Calculations with PET-MAD-S 1.6 in UPET 0.3.1 gave the density and longitudinal speed of sound of the 8 crystals with the rock-salt structure that contain tellurium shown below.

\begin{tabular}{lrr}
\hline
crystal & density (g/cm³) & longitudinal speed of sound (km/s) \\
\hline
CdTe & 7.1 & 3.5 \\
SnTe & 6.3 & 3.2 \\
GeTe & 6.2 & 4.0 \\
ZnTe & 6.8 & 3.8 \\
CaTe & 4.3 & 4.2 \\
MgTe & 4.8 & 4.3 \\
GaTe & 6.5 & 3.8 \\
PbTe & 7.9 & 2.9 \\
\hline
\end{tabular}

The density ranges from 4.3 g/cm³ for CaTe to 7.9 g/cm³ for PbTe. Where the density is higher, the longitudinal speed of sound is mostly lower. The trend does not hold for ZnTe against SnTe. Although ZnTe has a higher density, 6.8 g/cm³ compared with 6.3 g/cm³, its longitudinal speed of sound of 3.8 km/s is higher than the 3.2 km/s of SnTe.